For 10 crystals of space group Cmmm that contain tungsten, the table gives the mean nearest-neighbour distance and bulk modulus, all calculated in SevenNet at the SevenNet-0 level.

| crystal | mean nearest-neighbour distance (Å) | bulk modulus (GPa) |
|---|---|---|
| NbW | 2.8123 | 247.59 |
| NbW3 | 2.7334 | 250.48 |
| Nb2VW3 | 2.6752 | 248.75 |
| Zr2VW3 | 2.6675 | 208.56 |
| NbWSi4 | 2.6607 | 206.71 |
| WMoSi4 | 2.6090 | 212.70 |
| CrWSi4 | 2.5489 | 221.56 |
| ThWB4 | 2.0588 | 189.92 |
| CrW2O9 | 1.8937 | 118.92 |
| W2SO9 | 1.7955 | 174.94 |

NbW3 comes out on top for bulk modulus with 250.48 GPa, while CrW2O9 sits at the bottom with 118.92 GPa. The mean nearest-neighbour distance and the bulk modulus mostly move together, so a larger mean nearest-neighbour distance usually means a higher bulk modulus. Zr2VW3 doesn't follow this tendency: its mean nearest-neighbour distance is larger than that of CrWSi4 (2.6675 Å against 2.5489 Å), yet its bulk modulus is lower (208.56 GPa against 221.56 GPa). On average, the bulk modulus is 238.38 GPa for the 4 crystals that contain niobium and 187.77 GPa for the rest.